Listed here are 6 crystals that contain magnesium with their refractive index at 193 nm and refractive index at 589 nm. The values come from calculations with r2SCAN (shifted to the r2SCANh gap), run in VASP. Unlike the other columns, the mean atomic mass requires no calculation beyond the formula.

| crystal | structure | refractive index at 193 nm | refractive index at 589 nm | mean atomic mass (u) |
|---|---|---|---|---|
| MgP4 | P2_1/c | 2.62 | 3.3 | 30 |
| Mg2AsP7 | P1 | 2.52 | 3.4 | 34 |
| MgAs2P2 | P2_1/c | 2.23 | 3.6 | 47 |
| MgAs3P | Pc | 1.92 | 3.8 | 56 |
| MgAs4 | P2_1/c | 1.66 | 3.9 | 65 |
| MgPbP2 | I-42d | 1.68 | 4.3 | 73 |

Ranking the table by refractive index at 589 nm reproduces its ranking by mean atomic mass exactly. Of the crystals listed, MgPbP2 has the highest refractive index at 589 nm, 4.3, and MgP4 the lowest, 3.3.